## Films that contain oxygen: band gap, electron affinity and ionisation energy

The following table reports calculated band gap, electron affinity and ionisation energy for 10 films that contain oxygen. The calculations were made with LDA, and CP2K 2026.2 was used throughout. All structures used here were first relaxed with PBEsol.

| crystal | crystal structure | film | band gap (eV) | electron affinity (eV) | ionisation energy (eV) |
|---|---|---|---|---|---|
| GeO2(100) | Pbcn | 4.3 Å | 1.925 | 6.543 | 8.468 |
| CdSO4(100) | Pmn2_1 | 13.0 Å | 2.753 | 5.144 | 7.896 |
| V2O5(010) | Pmmn | 11.5 Å | 1.043 | 5.829 | 6.872 |
| PbSO3(001) | Pnma | 6.8 Å | 3.233 | 3.101 | 6.334 |
| MgZn3O4(010) | Cm | 6.5 Å | 1.752 | 4.492 | 6.244 |
| Ag2O(111) | Pn-3m | 5.4 Å | 0.691 | 5.105 | 5.796 |
| Al2O3(110) | C2/m | 11.3 Å | 2.667 | 3.042 | 5.709 |
| KLaTiO4(100) | P4/nmm | 3.8 Å | 3.558 | 2.073 | 5.631 |
| Mg4ZnO5(010) | Immm | 4.2 Å | 2.563 | 2.716 | 5.279 |
| InCu3O2(0001) | R-3m | 13.0 Å | 0.306 | 4.350 | 4.655 |

Taken as a whole, the table shows a larger electron affinity for crystals whose ionisation energy is higher. The tendency does not hold for PbSO3(001) and Ag2O(111). With an ionisation energy of 6.334 eV, PbSO3(001) lies above Ag2O(111) at 5.796 eV, yet the electron affinity of PbSO3(001) is smaller, with 3.101 eV against 5.105 eV.

Al2O3(110) and InCu3O2(0001) also run counter to the general trend: with 5.709 eV against 4.655 eV, Al2O3(110) has the higher ionisation energy, while its electron affinity (3.042 eV) is smaller than that of InCu3O2(0001) (4.350 eV). Ag2O(111) and Al2O3(110) have nearly the same ionisation energy (5.796 eV and 5.709 eV) but clearly different values of electron affinity (5.105 eV and 3.042 eV). The values of ionisation energy lie between 4.655 eV, found for InCu3O2(0001), and 8.468 eV, found for GeO2(100).